The table lists distance to the site's neighbours and maximum gap near the Fermi level for 6 point defects in crystals that contain tellurium. All values were calculated with PBE in the unnamed plane-wave code.

```
crystal    crystal structure                      defect  mean distance to neighbours (Å)  max. gap near the Fermi level (eV)
Pb3TeSeS                P3m1  Al-doped, cell of 24 atoms                            2.851                               0.696
SnPbTeS                  R3m  Al-doped, cell of 28 atoms                            2.402                               0.658
Sb2Te3                     –              16.7% P, sheet                            2.669                               0.755
Sr2NiTeO6               I4/m  Ca-doped, cell of 50 atoms                            2.663                               0.480
ZnTe             zinc blende                    6.25% Al                            2.705                               1.012
TlBiTe2                 R-3m  Ca-doped, cell of 28 atoms                            3.304                               0.649
```

Ca-doped TlBiTe2 has the largest distance to the site's neighbours, at 3.304 Å. Al-doped SnPbTeS has the smallest, at 2.402 Å. Is maximum gap near the Fermi level related to distance to the site's neighbours in this table? Not in any clear way. The distance to the site's neighbours of Sb2Te3 with 16.7% P is 2.669 Å. For ZnTe with 6.25% Al, it is 2.705 Å, nearly the same. But the maximum gap near the Fermi level values are 0.755 eV and 1.012 eV.